Volume per atom, effective hole mass and density across crystals of space group C2/m that contain tellurium

For 8 crystals of space group C2/m that contain tellurium, we calculated the volume per atom, effective hole mass and density. The calculations used r2SCAN and were carried out in VASP. No calculation was needed for the mean atomic mass. The chemical formula fixes it.

| crystal | mean atomic mass (u) | volume per atom (Å³) | hole mass (mₑ) | density (g/cm³) |
|---|---|---|---|---|
| Pb2TeO5 | 78 | 17.57 | 1.48 | 7.3 |
| Mg4Te2SeS | 58 | 22.51 | 0.34 | 4.3 |
| Mg3Te2S | 60 | 23.30 | 0.35 | 4.3 |
| Mg3Te2Se | 68 | 24.29 | 0.36 | 4.6 |
| Cd3Pb9Te6Se4S2 | 139 | 29.91 | 0.32 | 7.7 |
| Zn2Pb3Te4Se | 134 | 32.29 | 0.41 | 6.9 |
| CdPb4Te5 | 158 | 33.47 | 0.17 | 7.8 |
| SrCa2Te3 | 92 | 34.31 | 0.36 | 4.4 |

In most cases, the crystals with the higher mean atomic mass also show the larger volume per atom. Compare Pb2TeO5 with Mg3Te2S. The mean atomic mass is 78 u for Pb2TeO5 and 60 u for Mg3Te2S. The volume per atom is 17.57 Å³ for Pb2TeO5 and 23.30 Å³ for Mg3Te2S. So Pb2TeO5 has the higher mean atomic mass but the smaller volume per atom. Among the crystals, 3 contain magnesium. Their mean volume per atom is 23.37 Å³, compared with 29.51 Å³ for the others. At the top of the volume per atom scale sits SrCa2Te3, with 34.31 Å³. At the bottom sits Pb2TeO5, with 17.57 Å³.

Not all of these crystals are known to be makeable. Calculations of this kind cannot settle that, and some exist only on paper.